# Crystals that contain vanadium and their band gap on the k-point mesh, net spin moment per atom and volume per atom

Here are 10 crystals that contain vanadium. The columns show band gap on the k-point mesh, net spin moment per atom and volume per atom. These are calculated values. The method is PBE+U, and the program is VASP. Gaps under 0.1 eV are given as zero.

| crystal | structure | gap on the k-point mesh (eV) | net moment per atom (μB) | volume per atom (Å³) |
|---|---|---|---|---|
| Sr2YV3O8 | P4/mmm | 0.2 | 0.429 | 13.2 |
| K2VCrF8 | P2/c | 2.3 | 0.417 | 15.2 |
| Na8V2Cu3O10 | Cm | 0.2 | 0.304 | 14.6 |
| Li4VO4F | Cc | 4.0 | 0.000 | 11.5 |
| Li2V3FeO8 | Cmc2_1 | 1.2 | 0.071 | 10.4 |
| Rb2V4O9 | P4_2/m | 2.4 | 0.267 | 17.0 |
| Ba3CaV2O9 | P6_3/mmc | 1.9 | 0.000 | 14.6 |
| VCrCdO4 | Cmcm | 0.3 | 0.714 | 13.5 |
| NaV11O17 | Cm | 1.1 | 0.069 | 13.3 |
| Ca4V2O9 | P6_3/m | 2.5 | 0.000 | 13.2 |

Compare the net spin moment per atom with the band gap on the k-point mesh. Crystals with a larger net spin moment per atom mostly have a smaller band gap on the k-point mesh. This is a tendency, not a rule. Not every pair fits. K2VCrF8 has the larger net spin moment per atom, 0.417 μB compared with 0.069 μB for NaV11O17. Its band gap on the k-point mesh, 2.3 eV, is larger than the 1.1 eV of NaV11O17.